The following table contains the change in volume per atom, distance to the site's neighbours and maximum gap near the Fermi level of 8 point defects in crystals that contain sulfur. All values are calculated, using rev-vdW-DF2 in VASP 6.6.1.

| crystal | crystal structure | defect | change in volume (%) | mean distance to neighbours (Å) | max. gap near the Fermi level (eV) |
|---|---|---|---|---|---|
| W2TeSeS2 | P3m1 | Nb-doped, cell of 24 atoms | 0.6 | 2.601 | 0.216 |
| Ga2SeS | R3m | Cl-doped, cell of 28 atoms | 0.0 | 2.542 | 0.990 |
| Pb4Se3S | Pmm2 | 16.7% I | 3.8 | 3.225 | 0.336 |
| Mo2SeS3 | P-6m2 | Cl-doped, cell of 36 atoms | -0.8 | 2.480 | 0.505 |
| ZnCdHgS3 | C2 | Li-doped, cell of 24 atoms | -0.7 | 2.497 | 0.880 |
| Sb4Se3S3 | Pm | 16.7% As | -0.6 | 2.746 | 0.466 |
| GeSnSeS | Pmn2_1 | 12.5% Sb | 1.7 | 2.939 | 0.512 |
| HfS2 | CdI2 type | Te-doped, cell of 27 atoms | 3.1 | 2.863 | 0.721 |

On the whole, the change in volume per atom is larger where the distance to the site's neighbours is larger, though the tendency is not strict. Comparing Sb4Se3S3 with 16.7% As with Nb-doped W2TeSeS2 gives a counterexample. The distance to the site's neighbours is larger for Sb4Se3S3 with 16.7% As (2.746 Å against 2.601 Å), while the change in volume per atom is smaller (-0.6 % against 0.6 %). Of the crystals in the table, Pb4Se3S with 16.7% I has the largest change in volume per atom (3.8 %) and Cl-doped Mo2SeS3 the smallest (-0.8 %).